Calculations with PBE in SIESTA provide the gap between filled and empty levels and maximum atomic spin moment of 7 point defects in crystals that contain hafnium, which are set out in the table below.

| crystal | crystal structure | defect | gap between filled and empty levels (eV) | max. spin moment of an atom (μB) |
|---|---|---|---|---|
| ZrHfSi2O8 | I-4m2 | H interstitial, cell of 37 atoms | 0.00 | 0.407 |
| HfSiC2 | R3m | Si vacancy, cell of 27 atoms | 0.00 | 0.328 |
| HfZn2O4 | spinel | Y-doped, cell of 28 atoms | 0.00 | 0.118 |
| ZrHfO4 | P2_1/m | Li interstitial, cell of 25 atoms | 0.04 | 0.300 |
| Zr3HfO8 | I-42m | Nb-doped, cell of 24 atoms | 0.26 | 0.779 |
| HfO2 | P2_1/c | W-doped, cell of 24 atoms | 0.86 | 1.470 |
| ZrHfSiGeO8 | I-4 | Nb-doped, cell of 48 atoms | 1.02 | 0.805 |

Looking across the table, the maximum atomic spin moment is mostly larger where the gap between filled and empty levels is larger, even if this does not hold for every pair of crystals. The comparison between the Li interstitial in ZrHfO4 and the H interstitial in ZrHfSi2O8 does not fit this picture. The gap between filled and empty levels of the Li interstitial in ZrHfO4 is 0.04 eV, larger than the 0.00 eV of the H interstitial in ZrHfSi2O8, but the maximum atomic spin moment of the Li interstitial in ZrHfO4 is smaller, at 0.300 μB compared with 0.407 μB.